**Minimum direct gaps for crystals of space group Fm-3m: calculated values**

Here we have 9 crystals of space group Fm-3m. Their minimum direct gaps were computed with PBEsol, using FLEUR MaX-R8.1. Unlike the other columns, the mean atomic mass needs no calculation, since the formula fixes it.

```
crystal    minimum direct gap (eV)  mean atomic mass (u)
Ag2SiF6                      2.554                  39.8
Ba2MgSO6                     1.552                  42.7
Ba2SrSO6                     3.631                  49.0
Sr2HfTiO6                    2.529                  49.8
Cs2GeF6                      6.325                  50.3
Ba2NaIO6                     2.480                  52.1
Ba2TaAlO6                    3.659                  57.9
Ba2ZrSnO6                    4.185                  58.1
Ba2HfTiO6                    2.452                  59.7
```

Sorting the table by minimum direct gap does not bring the mean atomic mass into any clear order. The largest minimum direct gap in the table belongs to Cs2GeF6 (6.325 eV), the smallest to Ba2MgSO6 (1.552 eV). Compare Ag2SiF6 and Sr2HfTiO6: almost equal in minimum direct gap (2.554 eV against 2.529 eV), but well apart in mean atomic mass (39.8 u against 49.8 u).